The following table gives calculated elastic constant C12, shear modulus and formation energy for 8 crystals that contain lanthanum. The calculations used SevenNet-0 and were carried out with SevenNet.

\begin{tabular}{lrrrr}
\hline
crystal & structure & C12 (GPa) & shear modulus (GPa) & formation energy (eV/atom) \\
\hline
LaYTi2Se6 & Fm-3m & 19 & 19.8 & -1.203 \\
La6ZnInC2 & P4/mmm & 33 & 16.4 & -0.275 \\
LaAl2Pb2 & P-3m1 & 34 & 12.8 & -0.153 \\
LaGdAs2O8 & I-4m2 & 42 & 39.3 & -2.391 \\
LaH2F & P6/mmm & 42 & 22.2 & -1.692 \\
La2MnCoSi2 & P-4m2 & 46 & 21.1 & -0.619 \\
LaIn2SiGe & I4mm & 57 & 6.5 & -0.328 \\
CaLaAlO4 & I4mm & 84 & 76.2 & -3.225 \\
\hline
\end{tabular}

Values of the shear modulus lie between 6.5 GPa, for LaIn2SiGe, and 76.2 GPa, for CaLaAlO4. Across the table, the shear modulus mostly falls as the formation energy rises, though not in every case. La6ZnInC2 and LaIn2SiGe run against the tendency: with a formation energy of −0.275 eV/atom against −0.328 eV/atom, La6ZnInC2 has the higher formation energy, whereas its shear modulus, 16.4 GPa against 6.5 GPa, is higher.